The table below lists the density and mean nearest-neighbour distance of 11 crystals of space group Cmmm, calculated with PBEsol in the unnamed plane-wave code. The mean atomic mass in the table was taken from the formula, not calculated.

<table>
<tr><th>crystal</th><th>density (g/cm³)</th><th>mean nearest-neighbour distance (Å)</th><th>mean atomic mass (u)</th></tr>
<tr><td>Ca2NiH4</td><td>2.837</td><td>1.8239</td><td>20</td></tr>
<tr><td>TiSiO4</td><td>4.258</td><td>1.8247</td><td>23</td></tr>
<tr><td>VNF</td><td>4.448</td><td>1.9166</td><td>28</td></tr>
<tr><td>ScTaO4</td><td>6.810</td><td>1.9941</td><td>48</td></tr>
<tr><td>Sc2BiF9</td><td>3.509</td><td>2.0398</td><td>39</td></tr>
<tr><td>Ba3Ti2TaO9</td><td>7.144</td><td>2.1510</td><td>56</td></tr>
<tr><td>ZrTi3C4</td><td>5.520</td><td>2.1730</td><td>35</td></tr>
<tr><td>Ni3Pd</td><td>10.125</td><td>2.5330</td><td>71</td></tr>
<tr><td>TaInSe4</td><td>6.662</td><td>2.5655</td><td>102</td></tr>
<tr><td>Al3Ir5</td><td>15.714</td><td>2.5912</td><td>130</td></tr>
<tr><td>TeSe3</td><td>6.330</td><td>2.8622</td><td>91</td></tr>
</table>

TeSe3 came out with the largest mean nearest-neighbour distance, 2.8622 Å, while Ca2NiH4 had the smallest mean nearest-neighbour distance, 1.8239 Å. Crystals with a higher mean atomic mass mostly had a larger mean nearest-neighbour distance as well, though not in every case. ScTaO4 and ZrTi3C4 went against the tendency. The mean atomic mass was higher for ScTaO4 (48 u) than for ZrTi3C4 (35 u), while the mean nearest-neighbour distance of ScTaO4 (1.9941 Å) was smaller than that of ZrTi3C4 (2.1730 Å).